# Films that contain antimony: surface energy, electron affinity and band gap

We calculated the surface energy, electron affinity and band gap of 13 films that contain antimony with PBE, using CP2K. The results are summarized in the table.

```
crystal,crystal structure,film,surface energy (J/m²),electron affinity (eV),band gap (eV)
Li3Zn2SbO6(010),C2/m,9.2 Å,0.92,3.505,2.3
PtSb2(001),Pa-3,6.5 Å,0.72,4.518,0.2
Al2GaSbAs2(010),Cm,6.3 Å,0.62,4.891,0.3
Al3Sb2P(100),I-4m2,10.6 Å,0.59,4.517,0.4
Al2GaSb3(010),Imm2,19.8 Å,0.57,4.086,0.6
AlSb(110),zinc blende,13.2 Å,0.55,4.180,0.8
Ga3Sb2As(11-20),P3m1,6.4 Å,0.46,4.516,0.2
Ga2SbAs(11-20),R3m,8.3 Å,0.44,3.846,0.8
InAlSb2(11-20),R3m,9.1 Å,0.40,3.875,0.9
Al4Bi2SbP(11-20),P3m1,6.5 Å,0.39,4.372,0.3
InSb(110),zinc blende,14.1 Å,0.35,4.048,0.4
GaInSb2(11-20),P3m1,9.1 Å,0.29,3.807,0.9
In2SbP(11-20),P3m1,13.3 Å,0.27,4.233,0.5
```

In most cases, a crystal whose electron affinity is larger has a smaller band gap. Compare Al2GaSbAs2(010) with Ga3Sb2As(11-20): the electron affinity is 4.891 eV for Al2GaSbAs2(010) and 4.516 eV for Ga3Sb2As(11-20), so Al2GaSbAs2(010) has the larger electron affinity. Its band gap, however, is larger, 0.3 eV against 0.2 eV. A further case is Al3Sb2P(100) compared with Al4Bi2SbP(11-20). Although Al3Sb2P(100) has the larger electron affinity (4.517 eV versus 4.372 eV), its band gap is larger, at 0.4 eV versus 0.3 eV.